**Substitution energy and density of states near the Fermi level computed for a set of point defects in crystals that contain germanium**

This table holds the substitution energy and density of states near the Fermi level for 8 point defects in crystals that contain germanium. None of it is measured: the numbers were computed with r2SCAN, using VASP.

| crystal | crystal structure | defect | substitution energy (eV) | DOS within 0.4 eV of the Fermi level (states/eV per atom) |
|---|---|---|---|---|
| Fe3Ge | Fm-3m | Ni-doped, cell of 32 atoms | -0.7 | 0.707 |
| Ti3VSi2Ge2 | Pmmm | In-doped, cell of 32 atoms | 1.2 | 0.606 |
| Si2Ge3Sn5 | R3m | Al-doped, cell of 30 atoms | 0.0 | 0.101 |
| Ge7Pb | Pmm2 | Sb-doped, cell of 32 atoms | 0.5 | 0.132 |
| Si3Ge3Sn2C2 | Cm | Ga-doped, cell of 30 atoms | -0.7 | 0.086 |
| Mo3Ge | Pm-3n | Nb-doped, cell of 32 atoms | -0.6 | 0.476 |
| TiSiGe | F222 | Sn-doped, cell of 36 atoms | 0.9 | 0.357 |
| Hf2Ge | I4/mcm | In-doped, cell of 24 atoms | 2.0 | 0.450 |

The density of states near the Fermi level ranges from 0.086 states/eV per atom for Ga-doped Si3Ge3Sn2C2 up to 0.707 states/eV per atom for Ni-doped Fe3Ge. Plotting the density of states near the Fermi level against the substitution energy for this set gives no clear pattern. We treat the defects as neutral, and the defect energies are given for exchange of atoms with the pure elements.